Below are 12 crystals of space group Pmmn. For each, density, net spin moment per atom and mean nearest-neighbour distance were calculated with PBE, using VASP 6.6.1.

| crystal | density (g/cm³) | net moment per atom (μB) | mean nearest-neighbour distance (Å) |
|---|---|---|---|
| MnFeCoNi | 8.19 | 1.913 | 2.439 |
| FeNi3 | 8.68 | 1.157 | 2.488 |
| FePd3 | 10.61 | 1.023 | 2.726 |
| CoAg | 9.47 | 0.864 | 2.649 |
| Ni3Pd | 9.68 | 0.585 | 2.508 |
| NiPd | 10.32 | 0.526 | 2.549 |
| VPd4Si | 9.51 | 0.256 | 2.521 |
| CrNi3 | 8.64 | 0.244 | 2.471 |
| CoSi | 6.43 | 0.219 | 2.345 |
| SrCo2AsP | 5.91 | 0.195 | 2.425 |
| AlCo | 5.84 | 0.064 | 2.459 |
| LiMnO2 | 4.14 | 0.000 | 1.950 |

Crystals with a larger net spin moment per atom mostly have a higher density as well. Compare MnFeCoNi and NiPd. For MnFeCoNi, the net spin moment per atom is 1.913 μB, for NiPd it is 0.526 μB. So the net spin moment per atom of MnFeCoNi is larger. But the density of MnFeCoNi, 8.19 g/cm³, is lower than that of NiPd, 10.32 g/cm³.